## Net spin moments per atom for a set of crystals that contain platinum

We calculate the net spin moments per atom of 9 crystals that contain platinum with r2SCAN, using VASP, and collect the values in the table below. Before these calculations, the crystal structures are relaxed with PBEsol. The mean atomic mass is given by the formula and is not a calculated result.

| crystal | structure | mean atomic mass (u) | net moment per atom (μB) |
|---|---|---|---|
| ErPt5 | P6/mmm | 190.4 | 0.47 |
| CoNi2Pt12 | I4/m | 167.8 | 0.56 |
| Fe3Co2Pt7 | P-4m2 | 137.6 | 1.36 |
| YFeNiPt3 | P-6m2 | 131.4 | 0.63 |
| FeCoPt2 | Heusler | 126.2 | 1.51 |
| Nb2Co3Pt3 | P-4m2 | 118.5 | 0.17 |
| CoCu3Pt2 | P3m1 | 106.6 | 0.35 |
| Co2NiPt | Amm2 | 92.9 | 1.26 |
| CoNi6Pt | Fm-3m | 75.8 | 0.77 |

- FeCoPt2 has the largest net spin moment per atom in the table, 1.51 μB, and Nb2Co3Pt3 has the smallest, 0.17 μB.
- In this table, the mean atomic mass does not follow the net spin moment per atom in any clear way.
- Averaged over the 3 crystals that contain iron, the net spin moment per atom is 1.17 μB, compared with 0.60 μB for the rest.